Calculated with PBE in VASP 6.6.1, the volume per atom and density of 14 crystals of three elements are collected in the table below. The mean atomic mass is not a calculated result but follows from the formula.

\begin{tabular}{lrrrr}
\hline
crystal & structure & volume per atom (Å³) & density (g/cm³) & mean atomic mass (u) \\
\hline
Cs4Cu6Te5 & P31m & 41.2 & 4.2 & 103.39 \\
SnBrCl & P4/nmm & 30.4 & 4.3 & 78.02 \\
MnSnTe3 & R3 & 29.2 & 6.3 & 111.29 \\
InCuSe2 & R3m & 25.4 & 5.5 & 84.08 \\
PdPtTe2 & C2/m & 23.7 & 9.7 & 139.18 \\
NaAg4Sb2 & R-3m & 23.3 & 7.1 & 99.71 \\
GePb3C2 & P2\_1 & 23.3 & 8.5 & 119.71 \\
InCu6Sn & Pmm2 & 15.6 & 8.2 & 76.85 \\
Ti2SiGe & Pmmm & 15.5 & 5.3 & 49.11 \\
TiAl6Mo & P4/mmm & 15.4 & 4.1 & 38.21 \\
Hf3VB4 & Pm & 12.1 & 10.8 & 78.71 \\
MgCo6P4 & P-6m2 & 11.4 & 6.7 & 45.62 \\
Mg3CdO4 & R-3m & 10.6 & 4.9 & 31.17 \\
W2Mo3N5 & P-6m2 & 10.3 & 11.7 & 72.56 \\
\hline
\end{tabular}

Crystals with a higher mean atomic mass mostly have a larger volume per atom as well. An exception is GePb3C2 against SnBrCl: GePb3C2 has the higher mean atomic mass of the two (119.71 u against 78.02 u), yet its volume per atom of 23.3 Å³ is smaller than that of SnBrCl (30.4 Å³). Averaged over the 3 crystals that contain tellurium, the volume per atom comes to 31.4 Å³. For the others the mean is 17.6 Å³.